For 12 crystals of three elements, the table gives the Young's modulus, Fermi velocity, bulk modulus and elastic constant C33 as calculated with r2SCAN in the unnamed plane-wave code.

| crystal | structure | Young's modulus (GPa) | mean Fermi velocity (×10⁵ m/s) | bulk modulus (GPa) | C33 (GPa) |
|---|---|---|---|---|---|
| TiInN2 | P4/mmm | 292 | 4.3 | 222 | 294.7 |
| Al2CuRh | P4/mmm | 204 | 7.4 | 169 | 213.9 |
| InAg2Au | P-3m1 | 41 | 11.1 | 90 | 143.3 |
| TiAl2Rh | P3m1 | 159 | 2.2 | 127 | 260.1 |
| ZnNiSn2 | P-3m1 | 103 | 9.2 | 85 | 155.9 |
| BaHfZn2 | P4/mmm | 79 | 4.7 | 56 | 100.8 |
| In2SbP | R-3m | 70 | 7.8 | 66 | 103.1 |
| ZrWC | P3m1 | 275 | 2.2 | 232 | 450.8 |
| TiNbB | P3m1 | 179 | 2.8 | 140 | 230.1 |
| TiTaSi2 | R-3m | 142 | 4.4 | 139 | 174.1 |
| Pt2RhIr | P3m1 | 261 | 3.5 | 291 | 437.7 |
| AgPt2Ru | P3m1 | 181 | 3.3 | 219 | 313.6 |

- The crystals with a higher elastic constant C33 mostly also have a higher bulk modulus.
- Compared with Al2CuRh, TiAl2Rh has the higher elastic constant C33 (260.1 GPa against 213.9 GPa), yet its bulk modulus is lower, at 127 GPa against 169 GPa.
- In the table, the highest elastic constant C33 belongs to ZrWC (450.8 GPa) and the lowest elastic constant C33 to BaHfZn2 (100.8 GPa).